**Work function and surface energy of films with (100) faces**

For 11 films with (100) faces, we calculated the work function and surface energy using PBE as implemented in VASP 6.6.1, and the results are collected here.

| crystal | crystal structure | film | work function (eV) | surface energy (J/m²) |
|---|---|---|---|---|
| Ba4BiSb(100) | I4mm | 5.3 Å | 2.02 | 0.279 |
| MgHg2(100) | I4/mmm | 3.9 Å | 3.81 | 0.428 |
| SnPb4Se5(100) | I4/mmm | 6.6 Å | 3.96 | 0.460 |
| Ca3Al2GaSb(100) | Imm2 | 8.6 Å | 3.54 | 0.706 |
| SrZrGa2Ag2(100) | Imm2 | 8.6 Å | 3.45 | 1.108 |
| Ni2Cu5(100) | C2/m | 11.9 Å | 4.55 | 1.857 |
| RuAs2(100) | Pnnm | 13.7 Å | 4.79 | 1.956 |
| Ni5Pd(100) | C2/m | 6.2 Å | 4.98 | 2.010 |
| Fe2Ni3(100) | C2/m | 3.6 Å | 4.53 | 2.153 |
| TiNi4W(100) | C2/m | 7.8 Å | 4.83 | 2.480 |
| MgZnO2(100) | Cmmm | 11.8 Å | 5.92 | 2.692 |

As a general tendency, the surface energy is higher in crystals whose work function is larger. Compare MgHg2(100) and SrZrGa2Ag2(100): the work function is larger for MgHg2(100) (3.81 eV against 3.45 eV), while the surface energy of MgHg2(100) is lower (0.428 J/m² against 1.108 J/m²). The work function is largest for MgZnO2(100) (5.92 eV) and smallest for Ba4BiSb(100) (2.02 eV).